# Crystals of four elements and their elastic constant C33 and transverse speed of sound

Calculations with PET-MAD-S 1.6 in UPET 0.3.1 gave the elastic constant C33 and transverse speed of sound of 14 crystals of four elements. The table shows the results.

\begin{tabular}{lrr}
\hline
crystal & C33 (GPa) & transverse speed of sound (km/s) \\
\hline
TaWSi2Ge2 (P4mm) & 400.7 & 3.7 \\
Al5B2As5P2 (R3m) & 192.6 & 3.8 \\
K2ZnCdBi2 (P-6m2) & 20.1 & 1.7 \\
BaW2PbO8 (I-4) & 86.4 & 1.5 \\
AlInSbP (P3m1) & 120.9 & 2.5 \\
Si4Ge4SnC (R3m) & 180.8 & 3.1 \\
MgCu2SnTe4 (I-4) & 57.6 & 1.8 \\
HfTl2As2S6 (P-3) & 32.4 & 1.6 \\
NaHfCuN2 (P-4m2) & 90.7 & 2.1 \\
LaScAlN3 (P3m1) & 381.6 & 3.8 \\
AlGa2AsN2 (P3m1) & 270.6 & 3.3 \\
TiWGeC (R3m) & 207.1 & 2.8 \\
La2Ga4Pd3Ir (P4mm) & 145.2 & 1.3 \\
GaInSbAs (R3m) & 102.4 & 2.2 \\
\hline
\end{tabular}

Crystals that contain aluminium number 4. On average their transverse speed of sound is 3.3 km/s, against 2.2 km/s for the others. The transverse speed of sound and the elastic constant C33 tend to rise together. A higher transverse speed of sound usually goes with a higher elastic constant C33. MgCu2SnTe4 and La2Ga4Pd3Ir go against this trend. MgCu2SnTe4 has the higher transverse speed of sound of the two, 1.8 km/s against 1.3 km/s. Yet its elastic constant C33 is lower: 57.6 GPa against 145.2 GPa. Al5B2As5P2 and AlGa2AsN2 also break the trend. Al5B2As5P2 has the higher transverse speed of sound, 3.8 km/s compared with 3.3 km/s. But its elastic constant C33, 192.6 GPa, is lower than the 270.6 GPa of AlGa2AsN2.